Using PBEsol in VASP 6.6.1, we computed the Young's modulus, elastic constant C12 and minimum direct gap of 10 crystals that contain caesium. The table summarizes these results.

```
crystal,Young's modulus (GPa),C12 (GPa),minimum direct gap (eV)
CsSbF6 (R-3),16.4,5.94,5.153
CsKS (half-Heusler),14.9,10.72,2.577
CsCaH3 (cubic perovskite),48.9,10.78,2.869
CsKCdSe2 (P-4m2),23.8,19.77,1.159
Cs2AgBiCl6 (Fm-3m),27.2,20.88,2.666
CsYS2 (R-3m),68.9,23.53,2.518
Cs2NaF3 (P-3m1),25.9,26.24,5.556
Cs2YAgF6 (Fm-3m),32.5,35.57,3.409
CsAlS2 (Fd-3m),32.0,36.77,1.889
Cs2CdS2O6 (R-3m),48.5,43.63,3.494
```

No systematic dependence of the minimum direct gap on the Young's modulus appears in these data.